# Calculated effective hole mass and minimum direct gap of crystals of four elements

This table holds the effective hole mass and minimum direct gap for 11 crystals of four elements. None of it is measured: the numbers were computed with GLLB-SC, using GPAW. The crystal structures were relaxed beforehand with LDA, not with the method used for these values.

| crystal | hole mass (mₑ) | minimum direct gap (eV) |
|---|---|---|
| MgCd2HgTe4 (Pm) | 0.204 | 1.295 |
| GaBSbP (P3m1) | 0.248 | 1.331 |
| ZnPbTeSe (P3m1) | 0.384 | 1.647 |
| CdPbTeSe (P3m1) | 0.407 | 1.747 |
| Zn5CdHg2S8 (Pm) | 0.458 | 2.181 |
| Zn5CdSe3S3 (Cm) | 0.437 | 2.320 |
| Mg3Cd4HgS8 (Pm) | 0.565 | 2.793 |
| CsPbBr2F (P4/mmm) | 0.217 | 3.022 |
| Be3CdSe3S (R3m) | 0.500 | 4.245 |
| Sr3MgPtO6 (R-3c) | 2.013 | 4.426 |
| NaTi2BiO6 (P4mm) | 0.596 | 4.513 |

Crystals with a larger effective hole mass tend to have a larger minimum direct gap as well, though this is a tendency and not a strict rule. For CdPbTeSe and CsPbBr2F the rule breaks down. The effective hole mass is 0.407 mₑ for CdPbTeSe and 0.217 mₑ for CsPbBr2F, while the minimum direct gap is 1.747 eV for CdPbTeSe and 3.022 eV for CsPbBr2F, so the minimum direct gap of CdPbTeSe is smaller. Of all the entries, Sr3MgPtO6 has the largest effective hole mass, at 2.013 mₑ, and MgCd2HgTe4 has the smallest, at 0.204 mₑ.